### A comparison of net spin moment per atom outside the frozen 4f shells, volume per atom and formation energy among crystals of space group Immm

The net spin moment per atom outside the frozen 4f shells, volume per atom and formation energy shown below for 14 crystals of space group Immm were calculated with PBE, with every run done in VASP.

```json
[
  {"crystal": "TmCr2Fe10", "net moment per atom, without frozen 4f (μB)": 1.3, "volume per atom (Å³)": 12.5, "formation energy (eV/atom)": -0.010},
  {"crystal": "TbCr2Fe10", "net moment per atom, without frozen 4f (μB)": 1.3, "volume per atom (Å³)": 12.6, "formation energy (eV/atom)": 0.004},
  {"crystal": "NdCr2Fe10", "net moment per atom, without frozen 4f (μB)": 1.4, "volume per atom (Å³)": 12.9, "formation energy (eV/atom)": 0.043},
  {"crystal": "ErFe10Re2", "net moment per atom, without frozen 4f (μB)": 1.5, "volume per atom (Å³)": 13.0, "formation energy (eV/atom)": -0.047},
  {"crystal": "HoAl6Fe2Ni4", "net moment per atom, without frozen 4f (μB)": 0.0, "volume per atom (Å³)": 13.8, "formation energy (eV/atom)": -0.480},
  {"crystal": "PrV4P12", "net moment per atom, without frozen 4f (μB)": 0.0, "volume per atom (Å³)": 16.7, "formation energy (eV/atom)": -0.359},
  {"crystal": "Tm3Mn4Ge4", "net moment per atom, without frozen 4f (μB)": 0.9, "volume per atom (Å³)": 17.6, "formation energy (eV/atom)": -0.464},
  {"crystal": "Tb2TmAl8Co3", "net moment per atom, without frozen 4f (μB)": 0.0, "volume per atom (Å³)": 17.7, "formation energy (eV/atom)": -0.449},
  {"crystal": "PrIn6Fe6", "net moment per atom, without frozen 4f (μB)": 1.0, "volume per atom (Å³)": 17.8, "formation energy (eV/atom)": -0.001},
  {"crystal": "Nd2ErGa8Ni3", "net moment per atom, without frozen 4f (μB)": 0.0, "volume per atom (Å³)": 17.9, "formation energy (eV/atom)": -0.549},
  {"crystal": "PrErFe2Ge4", "net moment per atom, without frozen 4f (μB)": 0.2, "volume per atom (Å³)": 18.3, "formation energy (eV/atom)": -0.509},
  {"crystal": "Er7Tm2V10Ge10", "net moment per atom, without frozen 4f (μB)": 0.0, "volume per atom (Å³)": 18.7, "formation energy (eV/atom)": -0.479},
  {"crystal": "Tm6GaCo2", "net moment per atom, without frozen 4f (μB)": 0.0, "volume per atom (Å³)": 23.1, "formation energy (eV/atom)": -0.321},
  {"crystal": "Ho6Co2Sn", "net moment per atom, without frozen 4f (μB)": 0.0, "volume per atom (Å³)": 24.7, "formation energy (eV/atom)": -0.349}
]
```

On the whole, the larger the net spin moment per atom outside the frozen 4f shells, the smaller the volume per atom. The trend has exceptions. PrIn6Fe6 has a larger net spin moment per atom outside the frozen 4f shells than HoAl6Fe2Ni4 (1.0 μB against 0.0 μB), yet its volume per atom, 17.8 Å³, is larger than that of HoAl6Fe2Ni4, 13.8 Å³. If we split the table into crystals that contain cobalt and those that do not, the 3 in the first group have a mean volume per atom of 21.8 Å³ and the rest a mean of 15.6 Å³. TmCr2Fe10 and Ho6Co2Sn mark the lower and upper limits of the volume per atom, with 12.5 Å³ and 24.7 Å³ respectively.